# Table of formation energy, volume per atom and minimum direct gap for crystals of four elements

The table lists the formation energy, volume per atom and minimum direct gap of 9 crystals of four elements, as calculated with PBE in CP2K.

| crystal | formation energy (eV/atom) | volume per atom (Å³) | minimum direct gap (eV) |
|---|---|---|---|
| ZrTiPb2O6 (I4mm) | -2.3550 | 14.167 | 2.713 |
| Ca2NbBiO6 (I4/m) | -2.3044 | 14.560 | 2.168 |
| Na2TaNbO6 (P4/mmm) | -2.5932 | 12.528 | 1.956 |
| Cs2RbLaCl6 (Fm-3m) | -2.2321 | 41.795 | 4.816 |
| ZrTi2SiO8 (P-1) | -2.9143 | 10.589 | 1.438 |
| Ca3Ti2SnO9 (Amm2) | -2.7404 | 15.479 | 2.923 |
| TaNbV2O10 (P4) | -2.5567 | 13.644 | 1.708 |
| Mg4ZrSiO8 (C2/m) | -2.6696 | 11.221 | 3.156 |
| TaNbAg2O6 (C2) | -1.9531 | 16.552 | 1.545 |

The largest volume per atom in the table is found for Cs2RbLaCl6 (41.795 Å³), the smallest for ZrTi2SiO8 (10.589 Å³). Where the formation energy is higher, the volume per atom is usually larger too. TaNbV2O10 does not follow this tendency. Compared with Ca3Ti2SnO9, it has the higher formation energy (-2.5567 eV/atom against -2.7404 eV/atom), but the smaller volume per atom (13.644 Å³ against 15.479 Å³).

It should be kept in mind that volumes calculated with PBE are usually slightly above measured values. The densities are therefore slightly too low.